Below are the electron affinity, minimum direct gap and mean nearest-neighbour distance of 12 films that contain carbon. All values come from calculations with r2SCAN in the unnamed code.

| crystal | crystal structure | film | electron affinity (eV) | minimum direct gap (eV) | mean nearest-neighbour distance (Å) |
|---|---|---|---|---|---|
| Si3GeSnC3(11-20) | P3m1 | 6.7 Å | 4.1 | 0.80 | 1.93 |
| Hf2CN4(10-11) | P-3m1 | 8.5 Å | 2.6 | 3.26 | 1.71 |
| Al2CS(11-20) | R3m | 3.5 Å | 2.7 | 2.29 | 2.00 |
| CsCN(010) | Amm2 | 17.2 Å | 1.2 | 5.14 | 1.87 |
| KSrCO3F(11-20) | P-6m2 | 7.8 Å | 1.5 | 4.21 | 1.82 |
| KCSN(010) | Pbcm | 9.9 Å | 1.5 | 4.76 | 1.71 |
| Si2GeC(11-20) | P3m1 | 8.5 Å | 4.4 | 0.46 | 2.00 |
| KCaCO3F(11-20) | P-6m2 | 7.7 Å | 1.4 | 4.57 | 1.77 |
| Al8SiSnC4(11-20) | – | 7 Å, Sn at the surface | 4.0 | 0.53 | 2.04 |
| CsCSN(100) | Pnma | 12.3 Å | 0.9 | 4.88 | 1.79 |
| GeSn5C4(11-20) | R3m | 3.7 Å | 4.2 | 0.91 | 2.11 |
| K2PtC2(11-20) | P-3m1 | 12.7 Å | 2.0 | 0.43 | 2.05 |

In general, a larger mean nearest-neighbour distance goes with a smaller minimum direct gap in this table. Compare CsCN(010) and Hf2CN4(10-11). Although the mean nearest-neighbour distance of CsCN(010) is larger (1.87 Å against 1.71 Å), its minimum direct gap (5.14 eV) is larger than the 3.26 eV of Hf2CN4(10-11).